### Crystals that contain bismuth: calculated band gaps

We calculated the band gaps of 16 crystals that contain bismuth with PBE0@PBE, using GPAW, and the results are collected in the table. The structures used here were not relaxed with the same method. They had been relaxed earlier with r2SCAN+D3(BJ). The mean atomic mass is not a calculated result. It follows directly from the formula.

```
crystal       structure  band gap (eV)  mean atomic mass (u)
Bi2As4Te8Se          Cm           1.19                   121
BiSI               Pnma           3.16                   123
AuBiF4             Cmmm           2.61                    80
AuBiCl4            Cmmm           2.68                    91
Bi3SbTe6             Cm           1.20                   151
BiClO            P4/nmm           4.27                    87
Bi2Sb4Te3Se6       C2/m           1.27                   117
BiSb3Te3Se3          Cm           0.78                   119
Hg3Bi2S2Cl8        C2/m           4.74                    91
BiTeI            P6_3mc           2.25                   154
Bi2Se3             R-3m           1.26                   131
Mg3Bi2S2Cl8        C2/m           3.71                    56
BiSCl              Pnma           3.17                    92
Y2Bi2Te3Se3          Cm           2.05                   122
Cd3Bi2S2Cl8        C2/m           4.42                    74
Bi2Sb2Te5S           Cm           0.95                   133
```

On the whole, crystals with a larger band gap have a lower mean atomic mass, though there are exceptions. BiTeI does not fit this tendency: its band gap is larger than that of BiSb3Te3Se3 (2.25 eV against 0.78 eV), yet its mean atomic mass is higher (154 u against 119 u). No crystal in the table exceeds Hg3Bi2S2Cl8 in band gap, which reaches 4.74 eV there, and none falls below BiSb3Te3Se3, at 0.78 eV.

It should be said that such calculations cannot tell us whether each of these crystals can actually be made. Some are known only on paper.